# Single layers: mean nearest-neighbour distance, band gap and electron affinity

Using PBE+D3(BJ) in SIESTA 5.4.2, we calculated the mean nearest-neighbour distance, band gap and electron affinity of 14 single layers, and the results are listed below.

| crystal | mean nearest-neighbour distance (Å) | band gap (eV) | electron affinity (eV) |
|---|---|---|---|
| SnO2 | 2.1449 | 2.430 | 6.0 |
| In2PBr | 2.6841 | 0.270 | 5.2 |
| MgSnBr6 | 2.6712 | 1.877 | 5.0 |
| CdSnBr6 | 2.6860 | 1.839 | 5.0 |
| HgSnBr6 | 2.6916 | 1.725 | 5.0 |
| ZnSnBr6 | 2.6386 | 1.805 | 5.0 |
| Al2PBr | 2.4771 | 0.483 | 4.2 |
| BiSbI6 | 3.0638 | 2.345 | 3.7 |
| PbI2 | 3.2585 | 2.675 | 3.6 |
| ZnCd2Cl6 | 2.5636 | 4.273 | 3.6 |
| MgCdCl4 | 2.5580 | 4.376 | 3.5 |
| Hg6Si2O7 | 1.8673 | 2.143 | 2.8 |
| Mg2ZnCl6 | 2.5020 | 5.151 | 2.7 |
| LiCuBr2 | 2.5118 | 2.887 | 2.6 |

On the whole, band gap and electron affinity pull in opposite directions here: where the band gap is larger, the electron affinity is usually smaller. Exceptions exist. Take SnO2: its band gap, 2.430 eV, is larger than that of Al2PBr, 0.483 eV. Yet its electron affinity, 6.0 eV, is larger than that of Al2PBr, 4.2 eV. The 3 crystals that contain chlorine have a mean band gap of 4.600 eV. The rest average 1.862 eV. At the top end of the band gap range sits Mg2ZnCl6 with 5.151 eV, and at the bottom end sits In2PBr with 0.270 eV.